Reading a table of heat capacity at 300 K, Young's modulus and lattice parameter c for crystals of space group I4_1/a

Each row of the table is one of 19 crystals of space group I4_1/a, and the columns give the heat capacity at 300 K, Young's modulus and lattice parameter c. These values were obtained by calculation with PET-OMAD-S in UPET 0.3.1.

| crystal | isobaric heat capacity at 300 K (J/(K·mol of atoms)) | Young's modulus (GPa) | c (Å) |
|---|---|---|---|
| HfSiO4 | 16.8 | 296 | 10.389 |
| GeSnO4 | 18.6 | 145 | 10.682 |
| HfGeO4 | 18.3 | 250 | 10.454 |
| MoPbO4 | 20.3 | 67 | 11.990 |
| SrMoO4 | 19.5 | 84 | 11.896 |
| InAsO4 | 18.8 | 136 | 11.179 |
| KTcO4 | 20.4 | 28 | 12.633 |
| ZrGeO4 | 18.3 | 236 | 10.527 |
| BiAsO4 | 19.6 | 119 | 11.678 |
| CaMoS4 | 23.0 | 40 | 14.833 |
| BiPO4 | 17.9 | 102 | 11.649 |
| SrWS4 | 23.0 | 35 | 15.424 |
| CaWO4 | 19.2 | 76 | 11.258 |
| ZrSiO4 | 16.8 | 278 | 10.463 |
| WPbO4 | 20.2 | 62 | 11.937 |
| BiVO4 | 19.9 | 129 | 11.560 |
| CaMoO4 | 19.4 | 92 | 11.312 |
| SrWO4 | 19.5 | 79 | 11.830 |
| BaMoO4 | 19.9 | 63 | 12.650 |

In CaMoO4 19.4 J/(K·mol of atoms), SrMoO4 19.5 J/(K·mol of atoms), BaMoO4 19.9 J/(K·mol of atoms), a single element is replaced by the next one down its group each time, and the heat capacity at 300 K goes up with each replacement. A crystal with a higher heat capacity at 300 K will, more often than not, also have a larger lattice parameter c. The trend breaks for InAsO4 and BiPO4: InAsO4 has a higher heat capacity at 300 K (18.8 J/(K·mol of atoms), against 17.9 J/(K·mol of atoms) for BiPO4), but the lattice parameter c of InAsO4 is smaller, at 11.179 Å against 11.649 Å. The 3 crystals that contain strontium have a mean heat capacity at 300 K of 20.7 J/(K·mol of atoms). For the others the mean is 19.2 J/(K·mol of atoms).